# Crystals that contain sulfur: band gap and Young's modulus

This table contains 8 crystals that contain sulfur. Their band gap and Young's modulus were computed with r2SCAN in the unnamed plane-wave code.

```
crystal,structure,band gap (eV),Young's modulus (GPa)
MgS,rock salt,3.463,139.2
KCrS2,R-3m,1.849,97.1
Ga2CuPSeS,C222_1,0.711,105.2
Y3Au3Se4S2,R3,0.196,39.1
Sn2SeS,P4/mmm,0.000,80.3
Eu3Te2S,P-3m1,0.000,70.2
In2Cu2TeSeS2,P1,0.000,62.3
CaSn3SeS3,P4/mmm,0.000,80.5
```

As a rule, crystals whose Young's modulus is higher also have a larger band gap. The tendency is not followed by Sn2SeS and Y3Au3Se4S2. Although the Young's modulus of Sn2SeS is higher (80.3 GPa against 39.1 GPa), its band gap is smaller than that of Y3Au3Se4S2 (0.000 eV against 0.196 eV). The 5 crystals that contain selenium have a mean band gap of 0.181 eV, against 1.771 eV for the remaining ones.